Crystals that contain ruthenium: maximum atomic spin moment and degree of spin polarisation near the Fermi level

The maximum atomic spin moment and degree of spin polarisation near the Fermi level given here for 11 crystals that contain ruthenium are computed values. They come from LAK calculations carried out with VASP. The column for mean atomic mass needs no calculation. The formula of each crystal determines it.

```
crystal,structure,mean atomic mass (u),max. spin moment of an atom (μB),degree of spin polarisation (%)
La2AlRuO6,Fm-3m,50.2,0.734,100
Ba2TaRuO6,P4/mmm,65.3,0.745,86
Ni2Ru2SiGe,P4mm,70.0,1.389,54
SrCaRu2O6,Fm-3m,42.6,1.431,69
BaSrRu2O6,P4/mmm,52.3,1.441,66
SrRu2PbO6,P4/mmm,59.3,1.450,67
Ba2RuSnO6,P4/mmm,59.0,1.520,81
BaRuO3,cubic perovskite,57.3,1.964,39
CoRu3,Pmm2,90.5,2.010,8
Fe2RuSn,F-43m,82.9,3.133,40
NdRuO3,cubic perovskite,58.7,3.180,47
```

Crystals with a larger maximum atomic spin moment tend to have a lower degree of spin polarisation near the Fermi level. The trend is not strict. The trend does not hold for Ba2RuSnO6 and Ni2Ru2SiGe. Ba2RuSnO6 has a larger maximum atomic spin moment than Ni2Ru2SiGe (1.520 μB and 1.389 μB). Its degree of spin polarisation near the Fermi level of 81 % is still higher than the 54 % of Ni2Ru2SiGe.